For 11 point defects in crystals that contain lithium, the maximum gap near the Fermi level, defect formation energy, maximum atomic spin moment and outward shift of the neighbours given below were calculated with PBEsol in the unnamed code.

| crystal | crystal structure | defect | max. gap near the Fermi level (eV) | defect formation energy (eV) | max. spin moment of an atom (μB) | mean outward shift of neighbours (Å) |
|---|---|---|---|---|---|---|
| Li3TaO4 | Pmn2_1 | Ta vacancy, cell of 31 atoms | 2.515 | 13.783 | 0.32 | -0.539 |
| Na3LiAl4O8 | C2 | Na vacancy (site 2 of 2), cell of 31 atoms | 3.900 | 4.242 | 0.11 | 0.079 |
| Li2AlGaO4 | C2/m | Al vacancy, cell of 31 atoms | 4.560 | 11.850 | 0.35 | 0.161 |
| LiAlO2 | P4_12_12 | Al vacancy, cell of 31 atoms | 4.200 | 13.163 | 0.51 | 0.177 |
| LiF | rock salt | F vacancy, cell of 53 atoms | 5.860 | 1.086 | 0.02 | 0.042 |
| LiLa2FeO6 | R-3 | Fe-on-La antisite, cell of 40 atoms | 0.415 | 8.074 | 3.83 | -0.099 |
| LiH | rock salt | H vacancy, cell of 53 atoms | 1.710 | 0.571 | 0.01 | 0.053 |
| Li2TaNbO6 | R3 | Li-on-Ta antisite, cell of 40 atoms | 2.792 | 13.115 | 0.82 | 0.084 |
| Cs2LiGaF6 | P-3m1 | F vacancy, cell of 29 atoms | 3.985 | 5.523 | 0.11 | 0.048 |
| LiH2N | I-4 | H vacancy (site 1 of 2), cell of 63 atoms | 2.317 | 2.614 | 0.21 | 0.030 |
| Li2NiO2 | Immm | Li vacancy, cell of 44 atoms | 0.521 | 2.456 | 0.09 | 0.107 |

Crystals with a larger maximum atomic spin moment tend to have a higher defect formation energy as well. The Fe-on-La antisite in LiLa2FeO6 is an exception: its maximum atomic spin moment is larger than that of the Ta vacancy in Li3TaO4 (3.83 μB against 0.32 μB), yet its defect formation energy is lower (8.074 eV against 13.783 eV).

No crystal in the table exceeds the Ta vacancy in Li3TaO4 in defect formation energy, at 13.783 eV, and none falls below the H vacancy in LiH, at 0.571 eV. A mean defect formation energy of 9.526 eV is found for the 7 crystals that contain oxygen, compared with 2.449 eV for all others.